## Transverse speed of sound and density of crystals that contain oxygen

PBE calculations in VASP gave the transverse speed of sound and density listed here for 14 crystals that contain oxygen.

```
crystal,structure,transverse speed of sound (km/s),density (g/cm³)
TiAl2PbO6,P4/mmm,4.056,6.55
LaTi2TaO8,I-4m2,3.061,5.61
MgCdO2,P4/mmm,3.345,5.82
Li2NbPO6,R3,3.299,3.94
CsLiWO4,F-43m,1.735,4.10
GaInCu2O4,P2/m,2.716,6.08
AlGaIn2O6,P-6m2,3.635,6.03
TaCuO3,R-3c,2.712,8.58
LiTi2BiO6,Pmm2,2.320,4.92
TiO2,Fd-3m,3.105,1.79
SiGeSn2O8,Immm,4.230,6.04
AlAuO2,R-3m,2.792,9.41
ScGaAu2O4,P-3m1,2.295,8.89
ZnSnO3,R32,2.791,6.48
```

Here transverse speed of sound and density vary without a clear connection. LaTi2TaO8 and TiO2 almost match in transverse speed of sound (3.061 km/s against 3.105 km/s). Their densities, 5.61 g/cm³ and 1.79 g/cm³, do not. With PBE, volumes usually come out slightly above measured ones, densities slightly below.